# Computed minimum direct gaps for a set of crystals that contain zirconium

The minimum direct gaps given below for 6 crystals that contain zirconium were obtained from vdW-DF-cx calculations performed with VASP. Structural relaxation had been carried out with PBE before the present calculations. The mean atomic mass listed in the table is not a calculated quantity but follows directly from the chemical formula.

```
crystal	structure	mean atomic mass (u)	minimum direct gap (eV)
ZrSiC2	P6_3mc	36	0.71
Zr2TiPb3O9	Amm2	66	2.86
BaZr2PbO6	Pmm2	62	3.56
Mg2ZrGeO6	R3	31	3.88
ZrO2	P4_2/nmc	41	4.15
Zr3HfO8	Amm2	48	4.22
```

The values of minimum direct gap span the interval between 0.71 eV, for ZrSiC2, and 4.22 eV, for Zr3HfO8. For the crystals considered here, knowing the minimum direct gap gives little indication of the mean atomic mass.